### Table of density of states near the Fermi level and work function for films that contain niobium

Calculations with optB88-vdW, performed in CP2K 2026.2, yield the density of states near the Fermi level and work function of the 11 films that contain niobium listed below. All calculations use structures relaxed beforehand with r2SCAN.

```
crystal         crystal structure    film  DOS within 0.2 eV of the Fermi level (states/eV per atom)  work function (eV)
Nb8In(110)                 I4/mmm   6.9 Å                                                      1.408               4.844
MgNbPt2(110)               P4/mmm   8.1 Å                                                      0.751               4.671
NbN(11-20)                WC type   5.9 Å                                                      0.647               4.359
HfNb2MoC4(010)               C2/m   6.3 Å                                                      0.443               4.221
TiNbC2(110)                P4/mmm   6.6 Å                                                      0.249               4.043
NbMo3(0001)                  R-3m   4.6 Å                                                      1.216               3.894
Nb8Au(100)                 I4/mmm   4.8 Å                                                      1.000               3.881
NbC(001)                rock salt   4.4 Å                                                      0.372               3.758
Nb2C(100)                    Pnma  21.7 Å                                                      0.547               3.466
NbO(110)                    Pm-3m   3.9 Å                                                      0.847               3.421
TiNbN2(001)              I4_1/amd   4.3 Å                                                      0.705               3.259
```

With respect to the density of states near the Fermi level, the extremes are Nb8In(110) at 1.408 states/eV per atom and TiNbC2(110) at 0.249 states/eV per atom. The work function gives no reliable indication of the density of states near the Fermi level in this set. The mean density of states near the Fermi level is 0.403 states/eV per atom over the 4 crystals that contain carbon and 0.939 states/eV per atom over the remaining ones.